The volume per atom and density of 10 crystals that contain cadmium were determined by PBE+D3(BJ)+U calculations in VASP and are presented below. The mean atomic mass is fixed by the chemical formula and therefore does not depend on the calculations.

| crystal | volume per atom (Å³) | mean atomic mass (u) | density (g/cm³) |
|---|---|---|---|
| ZnCdSeS (P3m1) | 23.514 | 72.2 | 5.099 |
| Mg2Zn3CdSe6 (P31m) | 24.449 | 69.2 | 4.703 |
| Cd4Se3S (P-43m) | 27.787 | 89.8 | 5.368 |
| CdSnO2 (P4mm) | 16.968 | 65.8 | 6.437 |
| ZnCdSe2 (P3m1) | 25.362 | 83.9 | 5.495 |
| MgZn3Cd2Se6 (P31m) | 24.887 | 76.6 | 5.110 |
| LiCdAs (half-Heusler) | 20.079 | 64.8 | 5.356 |
| MgZn2CdS4 (P3m1) | 21.060 | 49.5 | 3.900 |
| RbCd2AsS (I-4m2) | 31.841 | 83.5 | 4.352 |
| Li4ZnCd3As4 (P-43m) | 19.099 | 60.8 | 5.290 |

The largest volume per atom in the table, 31.841 Å³, belongs to RbCd2AsS, and the smallest, 16.968 Å³, to CdSnO2. The mean atomic mass generally follows the volume per atom, being higher in crystals whose volume per atom is larger.

A counterexample is given by MgZn2CdS4 and CdSnO2. With a volume per atom of 21.060 Å³, MgZn2CdS4 exceeds CdSnO2 (16.968 Å³) in this respect, but its mean atomic mass, 49.5 u, is lower than the 65.8 u found for CdSnO2. The mean volume per atom is 26.050 Å³ for the 4 crystals that contain sulfur and 21.807 Å³ for all others.